For 9 crystals that contain vanadium, the net spin moments per atom were calculated with r2SCAN using VASP, and the table gives the results. All calculations use structures previously relaxed with PBE. Of the quantities shown, the mean atomic mass is the one set by the formula alone.

```
crystal                  mean atomic mass (u)  net moment per atom (μB)
V3O4 (Fd-3m)                            30.97                      0.43
LiV2O4 (P2/m)                           24.69                      0.43
LiV2O4 (P2_1/m)                         24.69                      0.43
TaVO4 (P-4m2)                           49.31                      0.33
ZrV3O8 (P-4m2)                          31.00                      0.25
Ti2NbVS8 (Pmmm)                         41.34                      0.12
Na2VF6 (P-3m1)                          23.43                      0.11
V2AuRuO7 (C2)                           46.54                      0.09
KVH3 (cubic perovskite)                 18.61                      0.00
```

- V3O4 and ZrV3O8 have nearly the same mean atomic mass, 30.97 u and 31.00 u, but clearly different net spin moments per atom: 0.43 μB and 0.25 μB.
- Across the table, the mean atomic mass says little about the net spin moment per atom.
- Averaged over the 6 crystals that contain oxygen, the net spin moment per atom is 0.33 μB, against 0.08 μB for the rest.